For 8 crystals of space group Pmm2 that contain antimony, the lattice parameter a and density given below were calculated with rVV10 using the unnamed code. Mean atomic masses in the table follow from the formulas and are not outputs of the calculations.

```
crystal        a (Å)  mean atomic mass (u)  density (g/cm³)
TlSbTeSe       4.427                   133              7.1
TlSbTeS        4.338                   121              6.8
NaSbTeS        4.314                    76              4.6
KSbTeS         4.311                    80              4.2
TiAl2GaSb2As2  4.238                    71              4.3
AlGaB2Sb4      4.079                    76              4.7
NbPb2SbO6      4.004                    73              7.2
GaB3Sb2N2      3.432                    47              4.9
```

A larger lattice parameter a tends to go with a higher mean atomic mass, although not in every case. Take NaSbTeS and KSbTeS. The lattice parameter a of NaSbTeS is larger, 4.314 Å against 4.311 Å, but its mean atomic mass, 76 u, is lower than that of KSbTeS, 80 u. Of all entries, the largest lattice parameter a belongs to TlSbTeSe (4.427 Å) and the smallest lattice parameter a to GaB3Sb2N2 (3.432 Å).